For 11 single layers, the minimum direct gap and ionisation energy were calculated with PBE using PySCF, and the results are given in the following table. Prior to these calculations, PBEsol had been used to relax the crystal structures.

\begin{tabular}{lrr}
\hline
crystal & minimum direct gap (eV) & ionisation energy (eV) \\
\hline
W3MoTe8 & 1.2 & 4.72 \\
Bi4Te3S3 & 0.8 & 5.57 \\
HfSeS & 1.7 & 5.85 \\
ZnBiSbTe4 & 0.8 & 4.72 \\
Ti2SeS3 & 0.5 & 6.21 \\
Na2SnH6O6 & 4.2 & 5.91 \\
PtTe2 & 1.1 & 4.76 \\
CdBiSbTe4 & 0.8 & 4.94 \\
GeSnS4 & 1.2 & 6.75 \\
TiSeS & 0.8 & 6.26 \\
GeSnSe4 & 0.4 & 5.89 \\
\hline
\end{tabular}

The values did not reveal any clear connection between the ionisation energy and the minimum direct gap. The crystals HfSeS and Na2SnH6O6 had nearly the same ionisation energy (5.85 eV and 5.91 eV) but clearly different values of minimum direct gap (1.7 eV and 4.2 eV).